# Films that contain antimony, calculated electron affinity and band gap

The electron affinity and band gap shown here for 10 films that contain antimony are calculated values. Quantum ESPRESSO was used, with PBE as the method.

```
crystal            crystal structure                     film  electron affinity (eV)  band gap (eV)
Ga4InSb5(11-20)                  R3m                    6.7 Å                   4.409           0.19
Al3GaSb4(11-20)                  R3m                   11.0 Å                   4.165           0.58
Al3GaSb3As(11-20)                R3m                    8.6 Å                   4.035           0.83
InSb(10-10)                 wurtzite                    4.1 Å                   3.745           1.09
In2BiSb(11-20)                   R3m                    4.8 Å                   3.717           0.88
AlGaSbAs(010)                     Cm                    4.2 Å                   3.707           1.65
Al3Sb2As(11-20)                 P3m1                    4.3 Å                   3.684           1.60
CdSiSbN(11-20)                  P3m1                    3.9 Å                   3.267           1.62
AlInSbN3(100)                      –  10 Å, Sb at the surface                   3.115           1.84
Na2La2Sb2O(100)                 Imm2                    4.7 Å                   2.180           1.06
```

When the crystals are compared by band gap, those with the larger values are mostly found to have a smaller electron affinity. An exception is found for AlGaSbAs(010) and Na2La2Sb2O(100): the band gap of AlGaSbAs(010) is larger (1.65 eV against 1.06 eV), yet its electron affinity is larger (3.707 eV against 2.180 eV). For Ga4InSb5(11-20), an electron affinity of 4.409 eV is calculated, which is the largest in the table. The smallest electron affinity is that of Na2La2Sb2O(100), 2.180 eV.